### Calculated maximum atomic spin moment and maximum gap near the Fermi level for yttrium vacancies

This entry records maximum atomic spin moment and maximum gap near the Fermi level for 7 yttrium vacancies. None of the values are measured: each comes from a PBE calculation in SIESTA. Before these calculations, all structures were relaxed with PBEsol.

| crystal | crystal structure | defect | max. spin moment of an atom (μB) | max. gap near the Fermi level (eV) |
|---|---|---|---|---|
| LuYF6 | P2/m | Y vacancy, cell of 31 atoms | 0.6 | 5.62 |
| LaYAl2O6 | R32 | Y vacancy, cell of 39 atoms | 0.3 | 4.57 |
| LaYO3 | P3m1 | Y vacancy, cell of 29 atoms | 0.4 | 4.09 |
| YTaO4 | P2/c | Y vacancy, cell of 23 atoms | 0.1 | 3.51 |
| LaLuY2O6 | Pm | Y vacancy (4-fold site), cell of 29 atoms | 0.5 | 3.45 |
| YScO3 | C2/m | Y vacancy, cell of 29 atoms | 0.6 | 3.32 |
| YInN2 | R-3m | Y vacancy, cell of 27 atoms | 0.3 | 1.59 |

As far as this table goes, knowing the maximum atomic spin moment of a crystal tells one little about its maximum gap near the Fermi level.